The table lists the band gap and formation energy of 12 crystals that contain magnesium, calculated with PBEsol in VASP.

| crystal | band gap (eV) | formation energy (eV/atom) |
|---|---|---|
| MgCdHg4O6 (P3m1) | 0.000 | -0.745 |
| MgTiO3 (cubic perovskite) | 1.653 | -2.630 |
| Mg2CdHg2Te5 (C222) | 0.594 | -0.452 |
| MgBeHg2S4 (P3m1) | 0.204 | -0.603 |
| Mg3Al5 (Amm2) | 0.000 | 0.022 |
| MgTc4O8 (R-3m) | 0.000 | -1.565 |
| MgZr3 (Pm-3n) | 0.000 | 0.094 |
| Mg2Cu (P6_222) | 0.000 | -0.095 |
| Mg5Pb (P-62m) | 0.000 | -0.040 |
| CaMgO2 (Pmmn) | 4.262 | -2.863 |
| MgZn3Se2S2 (Amm2) | 1.666 | -0.862 |
| MgCdSn2Sb4 (I-4) | 0.000 | -0.044 |

The highest formation energy in the table belongs to MgZr3 (0.094 eV/atom), the lowest formation energy to CaMgO2 (-2.863 eV/atom). A higher formation energy is, for most entries, accompanied by a smaller band gap. This does not apply to every pair. Mg2CdHg2Te5 has a higher formation energy than MgTc4O8 (-0.452 eV/atom and -1.565 eV/atom) and nevertheless a larger band gap (0.594 eV and 0.000 eV).